**Computed lattice parameter a, density of states near the Fermi level and lattice parameter b for a set of crystals of space group P2/m that contain nitrogen**

Calculations with PBE in Quantum ESPRESSO yielded the lattice parameter a, density of states near the Fermi level and lattice parameter b of 13 crystals of space group P2/m that contain nitrogen, which are listed below.

```
crystal    a (Å)  DOS within 0.2 eV of the Fermi level (states/eV per atom)  b (Å)
FeMo3N4     4.94                                                       0.59  2.840
HfMo3N4     5.00                                                       0.45  2.927
ZrMo3N4     5.02                                                       0.46  2.928
HfTi2NbN4   5.35                                                       0.43  3.087
Ta3WN4      5.01                                                       0.35  2.906
MnMo3N4     4.89                                                       0.58  2.835
HfV2MoN4    4.96                                                       0.42  2.886
ZrHf2TiN4   5.50                                                       0.39  3.187
NbCrMo2N4   4.92                                                       0.53  2.864
TiMo3N4     4.94                                                       0.45  2.862
WMo3N4      4.94                                                       0.44  2.856
TaMo3N4     4.97                                                       0.49  2.891
Al3WN4      5.09                                                       0.27  2.826
```

- As a rule, though not without exceptions, crystals whose density of states near the Fermi level is higher have a smaller lattice parameter a.
- One departure from the trend involves ZrMo3N4 and HfV2MoN4: ZrMo3N4 has the higher density of states near the Fermi level of the two (0.46 states/eV per atom versus 0.42 states/eV per atom) but the larger lattice parameter a (5.02 Å versus 4.96 Å).
- Descending the group, the lattice parameter a shows no consistent direction (TiMo3N4 4.94 Å, ZrMo3N4 5.02 Å, HfMo3N4 5.00 Å).